The table gives the net spin moment per atom and volume per atom of 16 crystals of space group P6_3/mmc that contain ruthenium, all of which I computed at the PBE+U level using VASP.

```
crystal     net moment per atom (μB)  volume per atom (Å³)
Eu10Hg3Ru                      5.355                 35.26
Gd10Al3Ru                      5.336                 28.24
Eu10Au3Ru                      5.298                 33.19
Gd2Ag3Ru                       2.438                 20.85
Gd2Ga3Ru                       2.424                 19.40
Eu2RuGe3                       2.367                 23.25
Eu2RuRe3                       2.282                 19.29
EuRu2Ge                        1.475                 18.37
GdCu8Au2Ru                     0.593                 14.74
Ba3FeRu2O9                     0.533                 13.58
Ba3MnRu2O9                     0.000                 14.18
Ba3NiRu2O9                     0.000                 13.83
Ba3VRu2O9                      0.000                 13.46
Ba3CrRu2O9                     0.000                 13.51
Sr3Mn2RuO9                     0.000                 12.46
Sr3VRu2O9                      0.000                 12.48
```

The mean net spin moment per atom is 0.076 μB for the 7 crystals that contain oxygen and 3.063 μB for those that do not. I observe a tendency for the volume per atom to increase along with the net spin moment per atom, with some exceptions. An exception is found for Ba3FeRu2O9 and Ba3MnRu2O9: the net spin moment per atom of Ba3FeRu2O9 is larger (0.533 μB against 0.000 μB), yet its volume per atom is smaller (13.58 Å³ against 14.18 Å³).